## Crystals with the rock-salt structure: formation energy, Fermi velocity and lattice parameter a

Calculations with PBE in VASP gave the formation energy, Fermi velocity and lattice parameter a of 8 crystals with the rock-salt structure, which are listed here.

\begin{tabular}{lrrr}
\hline
crystal & formation energy (eV/atom) & mean Fermi velocity (×10⁵ m/s) & a (Å) \\
\hline
AlIn & 0.2906 & 12.85 & 5.797 \\
AlP & -0.3405 & 6.50 & 5.071 \\
CeN & -1.4982 & 2.02 & 5.049 \\
NdO & -2.9306 & 1.53 & 5.035 \\
SiPb & 0.5431 & 13.18 & 5.863 \\
InSi & 0.4296 & 12.01 & 5.640 \\
LaTe & -1.5922 & 6.16 & 6.484 \\
VO & -1.4576 & 3.06 & 4.252 \\
\hline
\end{tabular}

Of the crystals listed, LaTe has the largest lattice parameter a (6.484 Å) and VO the smallest lattice parameter a (4.252 Å). In most cases, a higher Fermi velocity goes with a larger lattice parameter a. AlIn and LaTe run against this tendency: AlIn has the higher Fermi velocity (12.85 ×10⁵ m/s against 6.16 ×10⁵ m/s), yet its lattice parameter a is smaller (5.797 Å against 6.484 Å).